### Calculated maximum atomic spin moments for crystals of three elements

PBE+D2 calculations in Quantum ESPRESSO gave the maximum atomic spin moments listed here for 17 crystals of three elements. The structures were relaxed beforehand with PBEsol, a different method. Unlike the other columns, the mean atomic mass is taken from the formula.

```
crystal,max. spin moment of an atom (μB),mean atomic mass (u)
MnCdSb2 (P4/nmm),3.354,102.7
MnPd2As (Heusler),3.886,85.7
MgMnSb2 (P4/nmm),3.185,80.7
CaMn2Se3 (P-3m1),4.306,64.5
CoNi2Cu (R3m),1.728,60.0
Co8SiN (P-42m),1.257,51.4
MgMnGe (P4/nmm),2.022,50.6
AlFeCo2 (Cmmm),2.766,50.2
AlFeCo2 (Cmcm),2.771,50.2
Fe3Co3Si2 (R3m),2.767,50.1
GaFe3C (Pm-3m),1.061,49.9
ZnFe3C (Pm-3m),1.344,49.0
Sr2RhO4 (I4/mmm),0.402,48.9
Co6Si5Ge (Pmm2),0.454,47.2
V3MoO6 (R3),0.992,34.5
V2CuO6 (C2/m),0.000,29.0
FeAl2O4 (spinel),3.130,24.8
```

A higher mean atomic mass tends to go with a larger maximum atomic spin moment. Co8SiN and FeAl2O4 are an exception. With 51.4 u against 24.8 u, Co8SiN has the higher mean atomic mass, yet its maximum atomic spin moment of 1.257 μB is smaller than the 3.130 μB of FeAl2O4. The maximum atomic spin moment ranges from 0.000 μB for V2CuO6 to 4.306 μB for CaMn2Se3. Of the crystals, 5 contain manganese. Their mean maximum atomic spin moment is 3.351 μB, against 1.556 μB for the others.